Results for crystals that contain oxygen: minimum direct gaps

Using SIESTA at the optB88-vdW level, the minimum direct gaps were computed for 7 crystals that contain oxygen, and the table below reports them. A prior relaxation with HSE06 provided the crystal structures on which these calculations are based. The mean atomic mass listed here is derived from the formula, not computed by the workflow.

| crystal | minimum direct gap (eV) | mean atomic mass (u) |
|---|---|---|
| SiGeO4 (I-4) | 5.075 | 27.5 |
| Ca2SnO4 (Pbam) | 2.938 | 37.6 |
| TiGeO4 (I-4) | 4.457 | 30.7 |
| GeCO4 (I-4) | 5.501 | 24.8 |
| NbAlPb2O6 (Fm-3m) | 2.779 | 63.0 |
| GeSnO4 (I-4) | 3.226 | 42.6 |
| ZnSiO3 (R-3) | 4.359 | 28.3 |

Across the table, crystals with a higher mean atomic mass mostly have a smaller minimum direct gap, although the link is not strict. The tendency does not hold for TiGeO4 and ZnSiO3. Here the crystal with the higher mean atomic mass is TiGeO4 (30.7 u against 28.3 u), but the minimum direct gap of TiGeO4 (4.457 eV) is larger than that of ZnSiO3 (4.359 eV).